# Computed mean nearest-neighbour distance, transverse speed of sound, bulk modulus and longitudinal speed of sound for crystals that contain lead

Table 1 lists the mean nearest-neighbour distance, transverse speed of sound, bulk modulus and longitudinal speed of sound of 9 crystals that contain lead, calculated at the PET-MAD-S 1.6 level with UPET.

```
crystal            mean nearest-neighbour distance (Å)  transverse speed of sound (km/s)  bulk modulus (GPa)  longitudinal speed of sound (km/s)
Si11Pb (Cm)                                       2.38                               3.8               78.11                                 6.6
Nb6InPb (Pm-3)                                    2.72                               2.3              139.63                                 4.7
Si5Ge6Pb (P3m1)                                   2.43                               2.9               69.76                                 5.1
GeSn2Pb (R3m)                                     2.74                               1.7               41.95                                 3.2
Ta2SiGe2PbC2 (P2)                                 2.16                               1.8               96.45                                 4.0
TaSi2Ge2PbC2 (P2)                                 2.14                               2.3               98.20                                 4.6
Si3Pb3N8 (R3)                                     1.83                               2.5              145.08                                 5.3
Ca3PbF8 (Pm-3m)                                   2.40                               2.9               80.88                                 5.3
SnPb5Se3S3 (Cm)                                   2.98                               1.8               49.67                                 3.3
```

The mean nearest-neighbour distance ranges from 1.83 Å for Si3Pb3N8 to 2.98 Å for SnPb5Se3S3. With few exceptions, the mean nearest-neighbour distance is smaller where the bulk modulus is higher. For Nb6InPb and Si11Pb, the trend does not hold: the bulk modulus is 139.63 GPa for Nb6InPb and 78.11 GPa for Si11Pb, whereas the mean nearest-neighbour distance is 2.72 Å and 2.38 Å, respectively, so the mean nearest-neighbour distance of Nb6InPb is larger.